# Point defects in crystals that contain niobium compared by distance to the site's neighbours and change in volume per atom

The table below lists the distance to the site's neighbours and change in volume per atom of 11 point defects in crystals that contain niobium, as calculated with r2SCAN in VASP.

```
crystal       crystal structure                      defect  mean distance to neighbours (Å)  change in volume (%)
Nb3Sn                     Pm-3n                    16.7% Zr                           3.1271                 2.874
Nb3Pt                     Pm-3n                    12.5% Ni                           2.8416                -0.649
Nb2AsP                       Pc  Hf-doped, cell of 32 atoms                           2.6269                 0.729
Ta3Nb2VAs3P3                 C2                    11.1% Ge                           2.6017                 0.098
TaNb2P3                      C2                    12.5% Mo                           2.5057                -0.907
Ta3NbSi4C8                 P3m1                      25% Sb                           2.4630                11.186
TaNbN2                    P-3m1                     16.7% O                           2.3127                 0.223
Hf2TaNbN4                 P-6m2  Na-doped, cell of 32 atoms                           2.3012                -0.340
Nb4AlRuC2                 P-3m1                     8.33% B                           2.2238                 0.298
Hf2Ti3NbN6                 C2/m                     8.33% C                           2.1875                 0.586
Nb2C                  CdI2 type   W-doped, cell of 27 atoms                           2.1434                -0.682
```

For this set of crystals, knowing the change in volume per atom gives little indication of the distance to the site's neighbours. With 3.1271 Å, Nb3Sn with 16.7% Zr shows the largest distance to the site's neighbours of the set, while W-doped Nb2C, with 2.1434 Å, shows the smallest. Separating the 3 crystals that contain nitrogen from the others gives mean distance to the site's neighbours values of 2.2671 Å and 2.5667 Å respectively.